## Computed net spin moment per atom, density of states near the Fermi level and work function for a set of sheets that contain vanadium

We calculated the net spin moment per atom, density of states near the Fermi level and work function of 10 sheets that contain vanadium with PBE+D3(BJ), using GPAW, and collect the results in the table below.

\begin{tabular}{lrrrr}
\hline
crystal & form & net moment per atom (μB) & DOS within 0.2 eV of the Fermi level (states/eV per atom) & work function (eV) \\
\hline
TiVTe4 & single layer & 0.222 & 0.55 & 4.722 \\
HfVTe4 & single layer & 0.252 & 0.53 & 4.810 \\
VRhGe2Te6 & 2 layers & 0.203 & 0.47 & 4.839 \\
ZrHfVTe6 & single layer & 0.188 & 0.55 & 4.872 \\
HfTaVSe6 & 2 layers & 0.202 & 0.45 & 5.085 \\
HfVSe4 & single layer & 0.195 & 0.43 & 5.354 \\
Hf2VSe6 & 2 layers & 0.130 & 0.47 & 5.435 \\
VSn2Se4S2 & single layer & 0.130 & 0.51 & 5.699 \\
TiVSnS6 & single layer & 0.105 & 0.38 & 5.873 \\
VMn3O8 & single layer & 0.833 & 0.27 & 6.539 \\
\hline
\end{tabular}

- For the 4 crystals that contain tellurium, we obtain a mean density of states near the Fermi level of 0.53 states/eV per atom, while the rest average 0.42 states/eV per atom.
- The density of states near the Fermi level and the work function are inversely correlated: where the density of states near the Fermi level is higher, the work function is usually smaller.
- Comparing VSn2Se4S2 and HfTaVSe6 shows a deviation from this behaviour, since VSn2Se4S2 combines a higher density of states near the Fermi level (0.51 states/eV per atom against 0.45 states/eV per atom) with a work function that is larger (5.699 eV against 5.085 eV).